**Comparison of volume per atom and formation energy across crystals that contain tantalum**

This table collects the volume per atom and formation energy of 10 crystals that contain tantalum. The values come from PBE calculations carried out in VASP.

\begin{tabular}{lrr}
\hline
crystal & volume per atom (Å³) & formation energy (eV/atom) \\
\hline
Sr2ScTaO6 (P4/mmm) & 13.66 & -3.147 \\
Ta2Nb3C2N3 (Amm2) & 11.18 & -0.812 \\
HfTaSi8C10 (Cm) & 11.34 & -0.102 \\
TaCoN2 (P-6m2) & 10.24 & -0.260 \\
ZrTa2CN2 (Cm) & 12.44 & -0.925 \\
Na2TaNbO6 (Pmm2) & 12.68 & -2.592 \\
Ta2Cu2O7 (C2/m) & 18.53 & -1.893 \\
Hf2Ta4WC7 (Cm) & 11.44 & -0.664 \\
TaCo2P (I4\_1/amd) & 12.26 & -0.533 \\
Ta4VWC6 (P3m1) & 10.76 & -0.463 \\
\hline
\end{tabular}

Ta2Cu2O7 shows the largest volume per atom of the set, 18.53 Å³, and TaCoN2 the smallest, 10.24 Å³. Crystals with a higher formation energy tend to have a smaller volume per atom. The trend does not hold for HfTaSi8C10 against Ta4VWC6. Although HfTaSi8C10 has a higher formation energy, -0.102 eV/atom compared with -0.463 eV/atom, its volume per atom of 11.34 Å³ is larger than the 10.76 Å³ of Ta4VWC6. For the 3 entries that contain oxygen, the mean volume per atom comes to 14.96 Å³. For the rest it is 11.38 Å³.